Densities calculated for crystals that contain sulfur

We calculated the densities of 9 crystals that contain sulfur with PBE, using the unnamed code, and collect the results in the table below. Unlike the other columns, the mean atomic mass does not result from the calculations and is obtained from the formula alone. With PBE, volumes typically come out slightly larger than measured, so that densities are slightly underestimated.

```
crystal	structure	density (g/cm³)	mean atomic mass (u)
BaMg3S4	Pm-3m	3.06	42.3
RbS3	I4/mmm	3.33	45.4
TlHg3S2	Pmm2	7.04	145.0
Au3SbS3	Amm2	8.27	115.5
TiS	CsCl type	4.66	40.0
SiS2	I-42d	2.20	30.7
Li3S2	P6/mmm	0.86	17.0
BeCd2S3	Cc	4.27	55.0
ScS	rock salt	3.60	38.5
```

The highest density in the table belongs to Au3SbS3 (8.27 g/cm³) and the lowest density to Li3S2 (0.86 g/cm³). The density and the mean atomic mass are positively correlated: where the density is higher, the mean atomic mass is usually higher too.

Comparing TiS and RbS3 shows a deviation from this behaviour, since TiS combines a higher density (4.66 g/cm³ against 3.33 g/cm³) with a mean atomic mass that is lower (40.0 u against 45.4 u). Because density is the ratio of mean atomic mass to volume per atom, RbS3 can be less dense than TiS while having the heavier atoms. Its atoms take up more room (22.61 Å³ compared with 14.24 Å³), and this fully explains the difference.